Computed values of surface energy and mean nearest-neighbour distance for films that contain oxygen

Listed below are the surface energy and mean nearest-neighbour distance of 12 films that contain oxygen. None of the values is taken from experiment: each was calculated with PET-OMAD-S, with UPET 0.3.1 used for the runs.

| crystal | crystal structure | film | surface energy (J/m²) | mean nearest-neighbour distance (Å) |
|---|---|---|---|---|
| NbBO4(110) | I4_1/amd | 6.7 Å | 1.429 | 1.57 |
| ZnWO4(001) | P2/c | 5.0 Å | 0.695 | 1.80 |
| In2Ge2O7(110) | C2/m | 10.6 Å | 0.935 | 1.83 |
| CoPtO2(11-20) | R-3m | 5.6 Å | 1.888 | 1.87 |
| MgAlGaO4(11-20) | R3m | 7.9 Å | 1.030 | 1.90 |
| Co3Pd2PtO6(100) | C2/m | 14.7 Å | 1.871 | 1.90 |
| ScGaO3(11-20) | R3c | 10.3 Å | 1.326 | 1.91 |
| HfWO4(010) | Pmn2_1 | 9.8 Å | 1.194 | 1.96 |
| SnO2(001) | rutile | 9.7 Å | 1.944 | 2.01 |
| SrHfO3(100) | I4/mcm | 8.7 Å | 1.288 | 2.10 |
| Ba2ZrO4(100) | I4/mmm | 6.3 Å | 0.993 | 2.23 |
| Ba2SnO4(001) | I4/mmm | 19.8 Å | 0.513 | 2.24 |

At one end of the range lies SnO2(001), whose surface energy of 1.944 J/m² is the highest in the table. At the other end lies Ba2SnO4(001), with 0.513 J/m². When the mean nearest-neighbour distance is compared with the surface energy, no consistent pattern is found for these crystals.